### Table: volume per atom and density of crystals of space group Amm2 that contain nitrogen

Using UPET 0.3.1 at the PET-MAD-S 1.6 level, we calculated the volume per atom and density of 9 crystals of space group Amm2 that contain nitrogen. The values are listed below. Some of the crystals considered here are hypothetical, and calculations of this sort do not reveal which of them could be made.

| crystal | volume per atom (Å³) | density (g/cm³) |
|---|---|---|
| NbV2CN2 | 10.02 | 6.48 |
| Sc3Al2BN6 | 11.19 | 3.51 |
| Hf3Nb5C2N6 | 11.33 | 10.15 |
| Ta3CN2 | 11.66 | 13.84 |
| TiPN3 | 12.89 | 3.11 |
| Hf2TiTaN2 | 14.04 | 12.10 |
| Hf2TiNbN2 | 14.11 | 10.31 |
| HfPN3 | 14.25 | 5.86 |
| ZrPN3 | 14.58 | 3.74 |

No clear trend links the volume per atom to the density in these results. The density of a crystal is its mean atomic mass divided by its volume per atom. With the mass in u and the volume in Å³, multiplying by 1.6605 gives the density in g/cm³.